Crystals that contain gallium and their computed band gap, effective electron mass and formation energy

The table lists band gap, effective electron mass and formation energy for 14 crystals that contain gallium. All values were calculated with PBEsol in Quantum ESPRESSO.

| crystal | structure | band gap (eV) | electron mass (mₑ) | formation energy (eV/atom) |
|---|---|---|---|---|
| Ba2VGaO6 | Fm-3m | 1.6 | 1.57 | -2.5756 |
| GaCuW2O8 | P2 | 0.6 | 1.57 | -1.8807 |
| ScGaCu2O4 | C2/m | 1.3 | 0.48 | -1.8702 |
| Sc2GaIn3Cu6O12 | P-31m | 0.7 | 0.51 | -1.6057 |
| GaBiO3 | Cm | 2.0 | 0.36 | -1.5786 |
| Y2Sc2GaN5 | R3m | 0.3 | 0.27 | -1.5524 |
| Sc2AlGaS6 | Cm | 0.6 | 0.40 | -1.3497 |
| ScAl4Ga3N8 | Pm | 3.0 | 0.27 | -1.1599 |
| YAl4Ga3N8 | Cm | 2.3 | 0.25 | -1.0800 |
| Sr6GaAs5 | P6_3/mcm | 0.5 | 0.24 | -1.0363 |
| Sc2Ga3InN6 | P31m | 1.9 | 0.22 | -0.8414 |
| Y4AlGaIn4N10 | P2/m | 1.4 | 0.17 | -0.7809 |
| ScAlGa3InN6 | Cm | 1.7 | 0.20 | -0.7795 |
| Ga6PN5 | P31m | 1.3 | 0.15 | -0.4729 |

Averaged over the 5 crystals that contain oxygen, the effective electron mass is 0.90 mₑ. The remaining crystals give 0.24 mₑ. The effective electron mass and the formation energy tend to move in opposite directions. One exception involves Sc2GaIn3Cu6O12 and ScGaCu2O4. Of the two, Sc2GaIn3Cu6O12 has the larger effective electron mass, 0.51 mₑ to 0.48 mₑ. Its formation energy, at -1.6057 eV/atom, is higher than the -1.8702 eV/atom of ScGaCu2O4.